Using GPAW with r2SCAN, we calculated the density of states near the Fermi level and work function for 12 films with (001) faces. The table shows what came out. Before these calculations, the structures were relaxed with a different method, PBE.

```
crystal          crystal structure                     film  DOS within 0.2 eV of the Fermi level (states/eV per atom)  work function (eV)
Mo3Ge4As2(001)                   –  12 Å, As at the surface                                                       0.76               4.824
HfNi4Si2Ge(001)                  –  12 Å, Hf at the surface                                                       0.47               3.411
Ta2NbGe6(001)                    –  14 Å, Ta at the surface                                                       0.62               4.457
HfC(001)                 rock salt                   20.9 Å                                                       0.10               4.149
YAs(001)                 rock salt                   17.5 Å                                                       0.05               4.089
ZrSi2(001)                    Cmcm                    7.4 Å                                                       0.37               4.330
ZrC(001)                 rock salt                   14.1 Å                                                       0.12               4.070
V2B3(001)                     Cmcm                    8.9 Å                                                       0.42               4.729
KNiS2(001)                    C2/c                   10.2 Å                                                       0.73               4.989
WSiGe(001)                    Cmcm                    9.3 Å                                                       0.51               4.431
Pt(001)                          –  10 Å, Pt at the surface                                                       1.74               5.687
Al4Cu(001)                    C2/m                   11.9 Å                                                       0.37               4.321
```

As a rule of thumb for this table, the work function is larger in crystals whose density of states near the Fermi level is higher. Not every pair fits. HfNi4Si2Ge(001) has a density of states near the Fermi level of 0.47 states/eV per atom and HfC(001) one of 0.10 states/eV per atom, so the density of states near the Fermi level of HfNi4Si2Ge(001) is higher, but the work function of HfNi4Si2Ge(001) is smaller: 3.411 eV, compared with 4.149 eV for HfC(001). The work function spans from 3.411 eV for HfNi4Si2Ge(001) to 5.687 eV for Pt(001). The 3 crystals that contain silicon have a mean work function of 4.057 eV, the others one of 4.591 eV.